# Fluorine-doped crystals that contain oxygen: change in volume per atom and maximum gap near the Fermi level

Here we compare 16 fluorine-doped crystals that contain oxygen. For each one the table gives the change in volume per atom and maximum gap near the Fermi level. The values come from PBEsol calculations in Quantum ESPRESSO.

```json
[
  {"crystal": "Sr2PdO3", "crystal structure": "Immm", "defect": "F-doped, cell of 30 atoms", "change in volume (%)": 1.0, "max. gap near the Fermi level (eV)": 0.227},
  {"crystal": "WO3", "crystal structure": "ReO3 type", "defect": "F-doped, cell of 32 atoms", "change in volume (%)": 0.3, "max. gap near the Fermi level (eV)": 0.530},
  {"crystal": "Bi2SO2", "crystal structure": "I4/mmm", "defect": "F-doped, cell of 25 atoms", "change in volume (%)": 1.3, "max. gap near the Fermi level (eV)": 0.716},
  {"crystal": "In2CdO4", "crystal structure": "spinel", "defect": "F-doped, cell of 28 atoms", "change in volume (%)": 1.8, "max. gap near the Fermi level (eV)": 0.732},
  {"crystal": "SiSn3O8", "crystal structure": "Cmmm", "defect": "F-doped, cell of 24 atoms", "change in volume (%)": 3.3, "max. gap near the Fermi level (eV)": 0.791},
  {"crystal": "NaCrO2", "crystal structure": "R-3m", "defect": "F-doped, cell of 28 atoms", "change in volume (%)": 1.9, "max. gap near the Fermi level (eV)": 0.846},
  {"crystal": "MgZn2O3", "crystal structure": "P3m1", "defect": "F-doped, cell of 24 atoms", "change in volume (%)": 2.6, "max. gap near the Fermi level (eV)": 0.930},
  {"crystal": "K2O", "crystal structure": "antifluorite", "defect": "F-doped, cell of 24 atoms", "change in volume (%)": 4.4, "max. gap near the Fermi level (eV)": 1.434},
  {"crystal": "TiSi2GeO8", "crystal structure": "Immm", "defect": "F-doped, cell of 36 atoms", "change in volume (%)": 0.8, "max. gap near the Fermi level (eV)": 1.763},
  {"crystal": "ScZnInO4", "crystal structure": "R3m", "defect": "F-doped, cell of 28 atoms", "change in volume (%)": 2.0, "max. gap near the Fermi level (eV)": 1.763},
  {"crystal": "BaSrTi2O6", "crystal structure": "I4mm", "defect": "F-doped, cell of 40 atoms", "change in volume (%)": 0.0, "max. gap near the Fermi level (eV)": 1.889},
  {"crystal": "Al4Bi2O9", "crystal structure": "Pbam", "defect": "F-doped, cell of 30 atoms", "change in volume (%)": 0.3, "max. gap near the Fermi level (eV)": 2.196},
  {"crystal": "HfTi3O8", "crystal structure": "C222", "defect": "F-doped, cell of 36 atoms", "change in volume (%)": 0.6, "max. gap near the Fermi level (eV)": 2.578},
  {"crystal": "Ga3PO7", "crystal structure": "R3m", "defect": "F-doped, cell of 33 atoms", "change in volume (%)": 3.2, "max. gap near the Fermi level (eV)": 2.870},
  {"crystal": "TiO2", "crystal structure": "C2", "defect": "F-doped, cell of 24 atoms", "change in volume (%)": 2.3, "max. gap near the Fermi level (eV)": 3.569},
  {"crystal": "HfO2", "crystal structure": "P2_1/c", "defect": "F-doped, cell of 24 atoms", "change in volume (%)": 1.1, "max. gap near the Fermi level (eV)": 4.048}
]
```

The maximum gap near the Fermi level neither rises nor falls in any clear way with the change in volume per atom here. The maximum gap near the Fermi level ranges from 0.227 eV for F-doped Sr2PdO3 to 4.048 eV for F-doped HfO2.